Table of density and volume per atom for crystals of space group Pm-3n

Table lists 13 crystals of space group Pm-3n with density and volume per atom, calculated with PBE in VASP. Mean atomic mass is not a calculated result. It follows from the formula.

| crystal | density (g/cm³) | mean atomic mass (u) | volume per atom (Å³) |
|---|---|---|---|
| ScSi3 | 3.30 | 32.30 | 16.3 |
| K | 0.87 | 39.10 | 74.7 |
| GaN | 4.82 | 41.87 | 14.4 |
| ZnS | 3.22 | 48.72 | 25.1 |
| GaP | 3.21 | 50.35 | 26.0 |
| SiSe3 | 5.47 | 66.25 | 20.1 |
| TaSi3 | 7.32 | 66.30 | 15.0 |
| Cs3H | 2.25 | 99.93 | 73.7 |
| SiTe3 | 6.41 | 102.72 | 26.6 |
| Pd | 11.26 | 106.42 | 15.7 |
| Cd | 8.00 | 112.41 | 23.3 |
| Ta | 16.03 | 180.95 | 18.7 |
| Au | 17.59 | 196.97 | 18.6 |

Crystals with a higher density mostly have a higher mean atomic mass as well. Exception: GaN has the higher density (4.82 g/cm³ vs 2.25 g/cm³ for Cs3H), but its mean atomic mass is lower (41.87 u vs 99.93 u). Although the atoms of Cs3H are heavier than those of GaN, Cs3H is less dense, because each atom takes up more room (73.7 Å³ against 14.4 Å³). Range of density: from 0.87 g/cm³ for K to 17.59 g/cm³ for Au.

As is usual for PBE, volumes are slightly overestimated and densities correspondingly slightly underestimated.